Crystals of space group P2_1/c compared by mean nearest-neighbour distance, band gap and density

Here we compare 11 crystals of space group P2_1/c by their mean nearest-neighbour distance, band gap and density. The values are not measured but calculated, with PBE in Quantum ESPRESSO.

```
crystal     mean nearest-neighbour distance (Å)  band gap (eV)  density (g/cm³)
TiSiO4                                    1.811          1.513            4.166
La2Te2BrCl                                3.146          0.782            6.020
Na2ZnO2                                   2.114          1.471            3.473
Pb2Bi2O5                                  2.193          2.257            8.893
TiSnO4                                    2.002          1.840            6.005
CuP2                                      2.229          0.808            4.269
TiVO4                                     1.923          0.000            4.365
TiGeO4                                    1.920          1.496            4.993
La2MgTiO6                                 2.073          3.262            5.939
TiNbO4                                    2.004          0.000            4.968
TaRuSe4                                   2.518          0.000            8.327
```

The series TiSiO4 1.513 eV, TiGeO4 1.496 eV, TiSnO4 1.840 eV differs in a single element, taken from further down the same group each time, yet the band gap does not follow a steady trend along it. In this table, band gap and mean nearest-neighbour distance show no clear relation to each other.